**Calculated formation energy, volume per atom and density across crystals of three elements**

The table below lists the formation energy, volume per atom and density of 15 crystals of three elements, all calculated with MACE-MPA-0 in MACE 0.3.16.

```
crystal           structure  formation energy (eV/atom)  volume per atom (Å³)  density (g/cm³)
Si5CN8                 R-3m                       -0.37                  8.26              3.8
AlSbO3                 R-3c                       -2.05                 10.96              6.0
Co6NiRu                  Pm                        0.09                 11.41              9.3
TiNbO4              P-42_1m                       -2.88                 11.53              4.9
ZrTaC2                Fd-3m                       -0.83                 12.01             10.2
Co3Ni3Pd2                Pm                        0.08                 12.22              9.6
MgInH3     cubic perovskite                        0.05                 12.37              3.8
Y2Sc3N5                R-3m                       -1.83                 12.84              4.9
GeCO4                    Cc                       -1.34                 13.11              3.1
Mn5Al2Ga3              C2/m                       -0.21                 13.60              6.6
Lu2AlSi2               Immm                       -0.70                 19.12              7.5
ThAlPt2                Cmcm                       -1.06                 20.33             13.3
Mn6TeSe5                R32                       -0.35                 20.69              5.7
Li2LuMg             Heusler                        0.07                 22.24              4.0
KFe2Sb2              I4/mmm                       -0.05                 22.83              5.7
```

No clear pattern connects volume per atom with formation energy across the table. A mean volume per atom of 11.13 Å³ applies to the 3 crystals that contain carbon, against 15.84 Å³ for all other entries.